## Results for crystals of three elements (elastic constant C11, Young's modulus, elastic constant C44 and Poisson's ratio)

Here are 7 crystals of three elements. For each I give the elastic constant C11, Young's modulus, elastic constant C44 and Poisson's ratio as I calculated them at the PBEsol+U level with VASP.

| crystal | structure | C11 (GPa) | Young's modulus (GPa) | C44 (GPa) | Poisson's ratio |
|---|---|---|---|---|---|
| Cd2SeO | P-4m2 | 108.0 | 38.4 | 14.16 | 0.408 |
| HgZnTe2 | P-4m2 | 74.6 | 48.3 | 25.28 | 0.325 |
| ScNiBi | half-Heusler | 190.5 | 146.9 | 53.51 | 0.260 |
| HfPbO3 | cubic perovskite | 362.6 | 238.8 | 72.34 | 0.282 |
| TiSiO4 | I-4m2 | 379.5 | 239.8 | 84.54 | 0.310 |
| CrPbO3 | cubic perovskite | 220.9 | 155.9 | 93.91 | 0.359 |
| PbTiO3 | cubic perovskite | 322.5 | 252.3 | 96.87 | 0.274 |

As far as I can see, elastic constant C44 and Young's modulus tend to rise together here. Compare CrPbO3 with HfPbO3. The elastic constant C44 of CrPbO3 is 93.91 GPa, that of HfPbO3 72.34 GPa, but the Young's modulus of CrPbO3, 155.9 GPa, is lower than that of HfPbO3, 238.8 GPa. If I take only the 3 crystals that contain lead, the elastic constant C44 averages 87.71 GPa. The others average 44.37 GPa.